## Calculated ionisation energy and minimum direct gap of films that contain germanium

The table lists the ionisation energy and minimum direct gap of 12 films that contain germanium. All values were calculated with r2SCAN in VASP. These calculations start from structures relaxed with PBE.

```
crystal           crystal structure                     film  ionisation energy (eV)  minimum direct gap (eV)
SrCdGeTe4(100)                    –  13 Å, Te at the surface                   5.675                    0.846
NaAlGe(100)                  P4/nmm                    4.2 Å                   3.171                    0.288
Si5Ge(11-20)                   P3m1          7.8 Å, H-capped                   4.877                    1.466
Ge15As2N18(0001)                  –   8 Å, As at the surface                   5.790                    1.243
Ge3N4(0001)                  P6_3/m                    7.8 Å                   6.187                    1.022
Ge2SnTe3(010)                    Cm                    8.6 Å                   4.866                    0.799
SiGe5(100)                     Imm2          6.1 Å, H-capped                   4.837                    1.731
Si3GeO8(100)                   Cmmm                    9.1 Å                   8.145                    3.539
GeO2(0001)                   P3_121                    5.8 Å                   8.575                    2.521
ZrGeO4(100)                   I-4m2                    7.7 Å                   6.987                    3.494
Si2GeSn(11-20)                 P3m1          8.2 Å, H-capped                   4.913                    2.004
GePb3C2(11-20)                 P3m1                    4.0 Å                   4.797                    0.743
```

The table shows a link between the two properties. A higher ionisation energy mostly comes with a larger minimum direct gap. SrCdGeTe4(100) does not fit the pattern when set beside SiGe5(100). Its ionisation energy is higher (5.675 eV against 4.837 eV). Its minimum direct gap is smaller (0.846 eV against 1.731 eV).

Ge3N4(0001) and Si2GeSn(11-20) also depart from the trend. With 6.187 eV, Ge3N4(0001) has a higher ionisation energy than Si2GeSn(11-20), which has 4.913 eV. The minimum direct gap of Ge3N4(0001) (1.022 eV) is still smaller than the minimum direct gap of Si2GeSn(11-20) (2.004 eV). If only the 3 crystals that contain oxygen are counted, the mean minimum direct gap is 3.185 eV. The other crystals give a mean of 1.127 eV. At the top of the range in minimum direct gap stands Si3GeO8(100), with 3.539 eV. At the bottom stands NaAlGe(100), with 0.288 eV.